Table of mean nearest-neighbour distance, work function, net spin moment per atom and density of states near the Fermi level for films with (001) faces

This table covers 9 films with (001) faces. For each it gives mean nearest-neighbour distance, work function, net spin moment per atom and density of states near the Fermi level, as calculated with PBE using the unnamed plane-wave code.

```
crystal        crystal structure                    film  mean nearest-neighbour distance (Å)  work function (eV)  net moment per atom (μB)  DOS within 0.2 eV of the Fermi level (states/eV per atom)
Fe(001)                      bcc                  18.4 Å                                2.448               3.898                     2.360                                                      1.067
Fe3Ni2(001)                 C2/m                  11.0 Å                                2.453               4.611                     1.869                                                      0.952
FeNi(001)                   Cccm                   6.2 Å                                2.416               4.247                     1.733                                                      1.050
Ni3Pt2(001)                 C2/m                  12.6 Å                                2.534               4.779                     0.594                                                      1.519
MnTe2(001)                     –  8 Å, Mn at the surface                                2.639               4.892                     1.018                                                      0.420
Co2Cu(001)                  P2/m                  12.3 Å                                2.437               4.881                     1.140                                                      1.049
FeNi2(001)                I4/mmm                  15.9 Å                                2.484               4.531                     1.312                                                      0.884
MnCr2Te6(001)                  –  8 Å, Cr at the surface                                2.628               4.860                     0.804                                                      0.531
SrRuO3(001)                 Pnma                   5.6 Å                                2.035               3.956                     0.392                                                      0.462
```

The mean nearest-neighbour distance ranges from 2.035 Å for SrRuO3(001) to 2.639 Å for MnTe2(001). Most pairs of crystals follow one pattern. The one with the larger work function also has the larger mean nearest-neighbour distance. Co2Cu(001) and FeNi2(001) go against this. The work function of Co2Cu(001) is larger, 4.881 eV against 4.531 eV. Yet its mean nearest-neighbour distance is smaller, 2.437 Å against 2.484 Å.